We take 13 crystals of space group P3m1 and compare their phonon-limited resistivity at 300 K, electron mean free path at 300 K, electron–phonon coupling constant and Debye temperature, calculated with PBEsol using the unnamed plane-wave code. Whether all of these crystals can be made is not something these calculations show. Some exist only on paper so far.

```
crystal    resistivity from phonons at 300 K (μΩ cm)  electron mean free path at 300 K (nm)  electron–phonon coupling λ  elastic Debye temperature (K)
Al3NiAg                                         6.29                                     26                         0.2                            482
ZrNbN                                          32.89                                      9                         0.2                            491
Al2CuAg                                         9.31                                     13                         0.4                            301
ZrHf2TaN4                                      26.34                                      6                         0.4                            543
AgPdSnSb                                       14.21                                      9                         0.5                            208
GaCuAg                                          8.56                                     10                         0.5                            241
HfTiCN                                         33.23                                      4                         0.7                            595
TiTaMo                                         26.36                                      4                         0.7                            314
Hf2TaC2N                                       28.95                                      4                         0.7                            545
Ti2NbCN2                                       23.54                                      4                         0.7                            853
Hf2NbC2N                                       40.84                                      4                         0.8                            591
Ta2Nb2CN3                                      60.59                                      2                         0.9                            637
ZrNb2WN4                                       75.31                                      2                         1.1                            624
```

Debye temperature and electron mean free path at 300 K roughly move against each other: where the Debye temperature is higher, the electron mean free path at 300 K is mostly shorter. The trend fails for Al3NiAg and AgPdSnSb. Al3NiAg leads in Debye temperature, 482 K to 208 K, and yet its electron mean free path at 300 K of 26 nm is longer than the 9 nm of AgPdSnSb. Ti2NbCN2 has the highest Debye temperature in the table, 853 K, while AgPdSnSb has the lowest, 208 K.